### Crystals of three elements: cohesive energy and band gap

The values of cohesive energy and band gap in this table are calculated, not measured. They come from PBE+D3(BJ) runs in the unnamed plane-wave code for 6 crystals of three elements. Unlike the other columns, the mean atomic mass follows directly from the formula.

\begin{tabular}{lrrrr}
\hline
crystal & structure & cohesive energy (eV/atom) & mean atomic mass (u) & band gap (eV) \\
\hline
MgO2H2 & P-3m1 & 4.30 & 11.66 & 4.51 \\
HfSiO4 & I4\_1/amd & 7.25 & 45.10 & 5.40 \\
ZnSnN2 & Pna2\_1 & 3.92 & 53.03 & 0.17 \\
LiInTe2 & chalcopyrite & 3.11 & 94.24 & 1.53 \\
Ge2Sb2Te5 & Cm & 3.24 & 114.09 & 0.03 \\
GeSb2Te4 & R-3m & 3.12 & 118.08 & 0.10 \\
\hline
\end{tabular}

The highest cohesive energy here is 7.25 eV/atom, for HfSiO4. The lowest is 3.11 eV/atom, for LiInTe2. Crystals with a higher mean atomic mass mostly have a lower cohesive energy. The tendency has exceptions. HfSiO4 has a higher mean atomic mass than MgO2H2, at 45.10 u against 11.66 u. Yet its cohesive energy is higher, at 7.25 eV/atom against 4.30 eV/atom. Split the table into the 3 crystals that contain tellurium and the rest. The mean cohesive energy is 3.16 eV/atom for the first group and 5.16 eV/atom for the second.